Crystals that contain selenium: densities of states near the Fermi level

We calculated the densities of states near the Fermi level for 11 crystals that contain selenium, using MS2 in GPAW 26.7.0, and collected the results in the table that follows. All crystal structures had been relaxed with r2SCAN before these calculations were run. The mean atomic mass is just the formula worked out, not something the calculations produce.

| crystal | DOS within 0.2 eV of the Fermi level (states/eV per atom) | mean atomic mass (u) |
|---|---|---|
| ZnAu2GeSe2S2 (Fmm2) | 0.0 | 94.3 |
| Cu2GeSe3 (Imm2) | 0.1 | 72.8 |
| Cd2TeSe (P4/mmm) | 0.3 | 107.8 |
| GaInSe2 (R-3m) | 0.2 | 85.6 |
| TlSe (rock salt) | 0.6 | 141.7 |
| GaHgSe2 (R-3m) | 0.2 | 107.1 |
| PtPb3TeSe3 (P4/mmm) | 0.3 | 147.6 |
| TlSe (P6_3/mmc) | 0.5 | 141.7 |
| InSe (NiAs type) | 0.4 | 96.9 |
| TlSe (NiAs type) | 0.3 | 141.7 |
| As2SeO2 (I4/mmm) | 0.1 | 52.2 |

TlSe (rock salt) comes out with the highest density of states near the Fermi level in the table, 0.6 states/eV per atom, while ZnAu2GeSe2S2 has the lowest, 0.0 states/eV per atom. Looking across the table, a higher density of states near the Fermi level tends to come with a higher mean atomic mass. The tendency does not hold for every pair. TlSe (rock salt) has the higher density of states near the Fermi level (0.6 states/eV per atom against 0.3 states/eV per atom for PtPb3TeSe3), yet its mean atomic mass of 141.7 u is lower than that of PtPb3TeSe3, at 147.6 u. We see the same kind of exception again with InSe and Cd2TeSe. Here InSe has the higher density of states near the Fermi level, 0.4 states/eV per atom against 0.3 states/eV per atom for Cd2TeSe, so you might expect its mean atomic mass to follow, but the mean atomic mass of InSe is lower, at 96.9 u compared with 107.8 u.